Table of effective electron mass and effective hole mass: crystals of four elements

We calculated effective electron mass and effective hole mass for 11 crystals of four elements with PBE, running SIESTA 5.4.2. The values follow.

| crystal | electron mass (mₑ) | hole mass (mₑ) |
|---|---|---|
| ZnCd3Hg2Te6 (P3m1) | 0.034 | 0.1 |
| AlGa2InO6 (R3) | 0.223 | 1.7 |
| Ga2In2SiO8 (C2/m) | 0.241 | 4.0 |
| HfSi2SnO8 (P-1) | 0.366 | 1.7 |
| Al5Ga2As5P2 (R3m) | 0.379 | 0.2 |
| ZrHf2SiO8 (Pmm2) | 0.405 | 1.4 |
| K4Si7Sn5P12 (Pm) | 0.425 | 3.3 |
| BaZrAl2S6 (I-42m) | 0.651 | 0.4 |
| LuYAl2O6 (R32) | 1.010 | 0.9 |
| LuScAl2O6 (I-42m) | 1.275 | 1.2 |
| Li2V3MnO8 (R3m) | 1.701 | 2.5 |

The effective hole mass is largest for Ga2In2SiO8 and smallest for ZnCd3Hg2Te6. Knowing the effective electron mass of a crystal here says little about its effective hole mass. Split by whether they contain silicon, the crystals give mean effective hole masses of 2.6 mₑ for the 4 that do and 1.0 mₑ for the others.